### Computed values for crystals of space group Pm-3m that contain silicon: shear modulus and mean nearest-neighbour distance

Calculations with MACE-MPA-0 in MACE give the shear modulus and mean nearest-neighbour distance for each of the 11 crystals of space group Pm-3m that contain silicon in the table.

| crystal | shear modulus (GPa) | mean nearest-neighbour distance (Å) |
|---|---|---|
| ScSi4Sn3 | 17.25 | 2.80 |
| CaLi2Si | 16.43 | 2.73 |
| Ta4SiC3 | 188.86 | 2.31 |
| Ta4Si3C | 100.99 | 2.46 |
| SiGe3C4 | 116.77 | 2.18 |
| Sr3SiO | 35.58 | 2.73 |
| Mn12Si3Ge | 79.98 | 2.42 |
| Co3RuSi8 | 33.55 | 2.34 |
| Si3GeC4 | 161.79 | 2.09 |
| Ca3SiO | 40.37 | 2.58 |
| Ti3AlSi | 46.50 | 2.47 |

Of the crystals in the table, Ta4SiC3 has the highest shear modulus (188.86 GPa) and CaLi2Si has the lowest shear modulus (16.43 GPa). As a tendency, a higher shear modulus goes with a smaller mean nearest-neighbour distance. A few crystals may depart from it. The trend does not hold for Ti3AlSi and Co3RuSi8. Although Ti3AlSi has the higher shear modulus, 46.50 GPa compared with 33.55 GPa, its mean nearest-neighbour distance of 2.47 Å is larger than that of Co3RuSi8, 2.34 Å.